The table lists the volume per atom, entropy at 298 K and minimum optical phonon frequency of 6 crystals of space group R3m. All values were calculated with PBEsol in VASP 6.6.1.

| crystal | volume per atom (Å³) | entropy at 298 K (J/(K·mol of atoms)) | min. optical phonon at Γ (cm⁻¹) |
|---|---|---|---|
| MgCdSe2 | 27.17 | 38 | 42.39 |
| ZnHgS2 | 22.21 | 37 | 37.76 |
| MgHgS2 | 23.95 | 34 | 43.18 |
| RbIO3 | 17.86 | 32 | 81.13 |
| Al3BAs4 | 20.64 | 26 | 55.17 |
| ScInN2 | 14.83 | 20 | 106.33 |

As a tendency, the minimum optical phonon frequency is lower in crystals whose entropy at 298 K is higher. This does not hold for every pair. Compare MgCdSe2 with ZnHgS2. The entropy at 298 K is higher for MgCdSe2 (38 J/(K·mol of atoms)) than for ZnHgS2 (37 J/(K·mol of atoms)). Still, the minimum optical phonon frequency of MgCdSe2 is higher, at 42.39 cm⁻¹ against 37.76 cm⁻¹. The minimum optical phonon frequency ranges from 37.76 cm⁻¹ for ZnHgS2 to 106.33 cm⁻¹ for ScInN2.